The following table holds calculated maximum gap near the Fermi level and defect formation energy for 17 point defects in crystals that contain selenium. The calculations used PBEsol and were run in VASP.

```
crystal      crystal structure                                                                   defect  max. gap near the Fermi level (eV)  defect formation energy (eV)
Cd2Hg2TeSe3                 Pm                                             Te vacancy, cell of 31 atoms                               0.626                          1.21
CdHgSeS                    R3m                                             Se vacancy, cell of 27 atoms                               0.993                          1.47
GaSe                         –                        Ga vacancy (site 1 of 3), sheet, cell of 35 atoms                               1.320                          2.31
MgZn5Te3Se3               P3m1              Mg-on-Te antisite (next to 3 Mg and 1 Zn), cell of 36 atoms                               0.534                          3.64
NaCuSe                  P4/nmm                                             Se vacancy, cell of 23 atoms                               0.830                          2.65
HgSe                    P3_121                                      Se-on-Hg antisite, cell of 24 atoms                               0.307                          0.82
ZnCd5Te3Se3                 Cm                               Se vacancy (site 2 of 3), cell of 35 atoms                               0.794                          2.56
Mg2SeS                    C2/m  Se vacancy, −2.4% biaxial strain in the (11-20) plane, cell of 71 atoms                               0.954                          3.60
Bi5SbTe8Se                   –                 Bi-on-Te antisite (site 2 of 8), sheet, cell of 30 atoms                               0.703                          1.03
Cd2SeS                    P3m1                         Se-on-S antisite (site 2 of 2), cell of 32 atoms                               0.635                          0.13
Sb4Te3Se3                    –                        Sb vacancy (site 1 of 4), sheet, cell of 19 atoms                               0.389                          1.77
MgCd4Te2Se3                 Cm                              Te vacancy (next to 4 Cd), cell of 29 atoms                               1.246                          2.30
Cd2TeSe                     Cm                        Se-on-Te antisite (site 1 of 3), cell of 24 atoms                               0.277                         −0.35
Ga6Te3SeS2                   –                                Te-on-S antisite, sheet, cell of 36 atoms                               1.063                          0.42
In2Se3                    P6_1                        Se-on-In antisite (4-fold site), cell of 30 atoms                               0.260                          3.52
Mg4TeSeS2                 Cmmm                                              S vacancy, cell of 31 atoms                               0.585                          4.09
BeSe               zinc blende                                        Se interstitial, cell of 55 atoms                               1.736                          4.19
```

With 4.19 eV, the Se interstitial in BeSe has the highest defect formation energy of all, while the defect formation energy of the Se-on-Te antisite in Cd2TeSe, −0.35 eV, is the lowest in the table. No tendency connects the defect formation energy with the maximum gap near the Fermi level among these crystals. The mean defect formation energy is 3.41 eV for the 4 crystals that contain magnesium and 1.67 eV for the others.